### A survey of point defects in crystals that contain nitrogen by calculated maximum gap near the Fermi level and maximum atomic spin moment

For 8 point defects in crystals that contain nitrogen, the maximum gap near the Fermi level and maximum atomic spin moment listed here were calculated with PBE, using ABINIT 10.8.3.

| crystal | crystal structure | defect | max. gap near the Fermi level (eV) | max. spin moment of an atom (μB) |
|---|---|---|---|---|
| BN | wurtzite | B vacancy, +1.5% biaxial strain in the (0001) plane, cell of 47 atoms | 4.566 | 0.5 |
| AlBN2 | P-4m2 | Al vacancy, cell of 31 atoms | 2.660 | 0.2 |
| Al5GaN6 | Cm | H interstitial, cell of 37 atoms | 2.574 | 0.2 |
| Si3Ge3N8 | Pm | C-doped, cell of 28 atoms | 1.322 | 0.4 |
| SiGe5N8 | I-4 | Ge vacancy (site 1 of 2), cell of 27 atoms | 1.173 | 0.6 |
| Si3GeSn2N8 | Pm | 6.25% C | 0.807 | 0.6 |
| GaN | wurtzite | N interstitial, cell of 37 atoms | 0.703 | 0.4 |
| YSc2InN4 | Pmm2 | N interstitial, cell of 33 atoms | 0.468 | 0.3 |

At the top of the range in maximum gap near the Fermi level stands the B vacancy in BN with 4.566 eV, while the N interstitial in YSc2InN4, with 0.468 eV, sits at the bottom. Across these crystals, the maximum gap near the Fermi level does not follow the maximum atomic spin moment in any evident way.